In UPET, we ran PET-OMat-S calculations on 13 copper-doped crystals. The table holds the resulting change in volume per atom, substitution energy and distance to the site's neighbours.

```
crystal      crystal structure                      defect  change in volume (%)  substitution energy (eV)  mean distance to neighbours (Å)
CoNi2Si6                 P-3m1  Cu-doped, cell of 36 atoms                   1.3                     2.035                             2.39
KMgF3         cubic perovskite  Cu-doped, cell of 35 atoms                   0.8                     6.304                             2.07
AlPtMo6                   Pm-3  Cu-doped, cell of 32 atoms                  −0.7                     1.547                             2.76
SrTiO3                  I4/mcm  Cu-doped, cell of 40 atoms                  −0.2                     9.284                             2.00
Ti3NbSi2Ge2                 Pm  Cu-doped, cell of 32 atoms                  −0.9                     0.664                             2.81
Li6ZnCd                   R-3m  Cu-doped, cell of 32 atoms                  −2.4                    −0.005                             2.89
Ag                         fcc  Cu-doped, cell of 27 atoms                  −1.1                     0.366                             2.89
Mg4SiGe                 P4/mmm  Cu-doped, cell of 24 atoms                  −1.9                     0.872                             2.71
LiAg                      R-3m  Cu-doped, cell of 32 atoms                  −0.9                     0.328                             2.80
Nb3Pt                    Pm-3n  Cu-doped, cell of 32 atoms                  −0.4                     2.179                             2.89
Pd                         fcc  Cu-doped, cell of 27 atoms                  −0.8                    −0.259                             2.75
Al6Co2Ni3Ir             I4/mmm  Cu-doped, cell of 24 atoms                   0.7                     0.897                             2.53
MgMnTeSe                    Cm  Cu-doped, cell of 32 atoms                   0.7                    −0.046                             2.64
```

As a tendency, a crystal with a larger distance to the site's neighbours has a smaller change in volume per atom. Cu-doped Nb3Pt and Cu-doped Mg4SiGe go against this tendency. The distance to the site's neighbours is 2.89 Å for Cu-doped Nb3Pt and 2.71 Å for Cu-doped Mg4SiGe, so it is larger for Cu-doped Nb3Pt, but the change in volume per atom of Cu-doped Nb3Pt is larger: −0.4 % compared with −1.9 %. The defects are neutral, and their energies are given for atoms exchanged with the pure elements.